Listed here are 10 crystals of space group I4_1/amd together with their c-axis Drude plasma energy and basal-plane product of resistivity and mean free path, as calculated in Quantum ESPRESSO at the PBEsol level.

| crystal | c-axis Drude plasma energy (eV) | basal-plane product of resistivity and mean free path (×10⁻¹⁶ Ω m²) |
|---|---|---|
| Sc2C | 2.058 | 22.718 |
| Sc2O | 3.503 | 18.776 |
| Sc2N | 3.314 | 15.028 |
| AgPt | 4.348 | 15.023 |
| AlPt | 4.585 | 12.181 |
| Sn | 8.584 | 7.760 |
| NbB2 | 7.963 | 6.083 |
| TaB2 | 8.447 | 5.837 |
| MoB2 | 5.377 | 5.368 |
| PtRh | 7.258 | 3.630 |

- The c-axis Drude plasma energy ranges from 2.058 eV for Sc2C to 8.584 eV for Sn.
- On the whole, the c-axis Drude plasma energy tends to be lower where the basal-plane product of resistivity and mean free path is larger.
- The tendency does not hold for Sn and MoB2. Although Sn has a larger basal-plane product of resistivity and mean free path (7.760 ×10⁻¹⁶ Ω m², against 5.368 ×10⁻¹⁶ Ω m² for MoB2), its c-axis Drude plasma energy of 8.584 eV is higher than the 5.377 eV of MoB2.
- Crystals that contain scandium, of which there are 3, have a mean c-axis Drude plasma energy of 2.958 eV. The rest average 6.652 eV.